Below are 11 crystals that contain calcium. For each one, UPET calculations at the PET-OMAD-S level give the Poisson's ratio and elastic constant C11 shown.

```
crystal       structure  Poisson's ratio  C11 (GPa)
CaAuBi     half-Heusler            0.278       86.2
Ca2PBr             R-3m            0.238       77.6
CaNi2Ge2         I4/mmm            0.323      161.4
Ca2ZnP2          I4/mmm            0.329       82.9
CaMg2SbAs         P-3m1            0.221       87.1
Ca3GeN            Pm-3m            0.206      120.4
CaIr2       cubic Laves            0.329      243.2
CaCo2Se4         spinel            0.392       99.4
CaAlSiH            P3m1            0.218      143.2
CaZnGaPt            R3m            0.319      147.7
Ca2AsCl            R-3m            0.220       73.6
```

Of all entries, CaIr2 shows the highest elastic constant C11 (243.2 GPa) and Ca2AsCl the lowest (73.6 GPa). The Poisson's ratio and the elastic constant C11 show no clear relation in this table. CaNi2Ge2 and CaIr2 have nearly the same Poisson's ratio (0.323 and 0.329) but clearly different elastic constants C11: 161.4 GPa and 243.2 GPa.